**Calculated mean nearest-neighbour distance and surface energy for films with (010) faces that contain silicon**

We calculate the mean nearest-neighbour distance and surface energy of 16 films with (010) faces that contain silicon with PET-OMat-S, running UPET, and collect the results in this table.

| crystal | crystal structure | film | mean nearest-neighbour distance (Å) | surface energy (J/m²) |
|---|---|---|---|---|
| Ti2SiGe(010) | C2/m | 7.3 Å | 2.61 | 1.54 |
| CoNiSiGe(010) | Pmc2_1 | 5.9 Å | 2.26 | 1.88 |
| Pt2SiGe(010) | P2_1/m | 7.3 Å | 2.41 | 1.15 |
| NiPdSiGe(010) | Pmn2_1 | 5.7 Å | 2.36 | 1.15 |
| PtIrSiGe(010) | P2_1/m | 3.7 Å | 2.38 | 1.07 |
| TiSi(010) | Cmmm | 6.3 Å | 2.64 | 1.02 |
| WMoSi4(010) | Pmmn | 3.9 Å | 2.52 | 2.23 |
| Si2GeSn(010) | Cm | 10.3 Å | 2.54 | 0.46 |
| HfSi(010) | Pnma | 3.8 Å | 2.57 | 1.89 |
| TiSi2(010) | Fddd | 10.2 Å | 2.53 | 1.85 |
| W2MoSi5Ge(010) | Cm | 9.2 Å | 2.55 | 1.91 |
| HfPtSi2(010) | Pmn2_1 | 22.8 Å | 2.56 | 1.61 |
| SiGeO4(010) | P2_12_12 | 9.4 Å | 1.73 | 0.99 |
| Ni2SiGe(010) | Pmc2_1 | 11.5 Å | 2.30 | 1.80 |
| Ag2SiTe3(010) | Cmc2_1 | 11.4 Å | 2.60 | 0.15 |
| HfMoSi(010) | Pnma | 3.5 Å | 2.52 | 2.39 |

The mean nearest-neighbour distance ranges from 1.73 Å for SiGeO4(010) to 2.64 Å for TiSi(010). Knowing the surface energy of a crystal here tells little about its mean nearest-neighbour distance.